Calculated maximum zone-centre phonon frequency without LO shift and volume per atom of crystals of space group R3m

The table below lists the maximum zone-centre phonon frequency without LO shift and volume per atom of 9 crystals of space group R3m, as calculated with PET-OMat-S in UPET 0.3.1.

| crystal | max. phonon at Γ, no LO shift (cm⁻¹) | volume per atom (Å³) |
|---|---|---|
| BiAs | 136.93 | 28.9 |
| Mn3Cd2Te5 | 190.76 | 33.8 |
| CoCuAgSn | 194.79 | 15.7 |
| Co4AgPdSn2 | 198.11 | 15.0 |
| YAuTe2 | 208.85 | 37.7 |
| MgCd3SeS3 | 341.53 | 26.3 |
| Al3Ga2SbAs4 | 359.20 | 24.9 |
| Al2Ga2In3P7 | 439.33 | 23.2 |
| Al4InSb4N | 687.84 | 27.1 |

For these crystals, knowing the maximum zone-centre phonon frequency without LO shift tells us little about the volume per atom. Among these crystals, YAuTe2 has the largest volume per atom and Co4AgPdSn2 the smallest.